# Table of minimum direct gap and layer spacing: sheets that contain selenium

This table holds the minimum direct gap and layer spacing of 10 sheets that contain selenium, calculated with r2SCAN+D3(BJ) in VASP 6.6.1.

```
crystal                           form  minimum direct gap (eV)  layer spacing (Å)
BiSb3Se6                      2 layers                    0.601               9.73
TiPt2Se4S2                    2 layers                    0.642               5.82
ZrPtSn2Se8                    2 layers                    0.695               6.22
WMoSeS3                       3 layers                    0.901               6.31
GaInSe2                       4 layers                    0.947               8.26
Bi2Te2Se          parallel, Te over Se                    0.948              11.22
Ga2TeSe     parallel, Se over a hollow                    1.360               8.28
WMoSe4                        3 layers                    1.455               6.53
ZrSeS                         3 layers                    1.478               6.03
W2MoSe3S3                     2 layers                    1.483               6.43
```

The minimum direct gap ranges from 0.601 eV for BiSb3Se6 to 1.483 eV for W2MoSe3S3. There is no clear tendency linking layer spacing and minimum direct gap among these entries. For GaInSe2 I get a layer spacing of 8.26 Å and for Ga2TeSe one of 8.28 Å, so nearly the same. Their minimum direct gaps, 0.947 eV and 1.360 eV, are clearly apart.